## Effective hole mass, band gap and effective electron mass of crystals of space group R3m

The table lists effective hole mass, band gap and effective electron mass for 9 crystals of space group R3m. All values were calculated at the PBEsol level with VASP 6.6.1.

```
crystal,hole mass (mₑ),band gap (eV),electron mass (mₑ)
Cd5Hg2S7,0.160,0.35,0.054
Mg2Zn2CdSe5,0.363,1.02,0.109
Na2Cd3Se3S,0.322,0.96,0.122
CdPb3Se2S2,0.251,0.40,0.142
Zn3Be2Se4S,0.337,1.98,0.155
Ga7As3P4,0.176,0.93,0.173
MgAl3GaCdO8,1.206,3.12,0.312
NbCu3Se3S,0.569,1.35,1.080
Li3NbTeS3,1.755,2.22,1.727
```

A larger effective electron mass mostly goes with a larger effective hole mass here. Ga7As3P4 breaks the pattern when set beside Mg2Zn2CdSe5. Its effective electron mass is larger (0.173 mₑ against 0.109 mₑ). Its effective hole mass, however, is smaller (0.176 mₑ against 0.363 mₑ). Band gaps calculated with PBEsol are usually smaller than measured ones.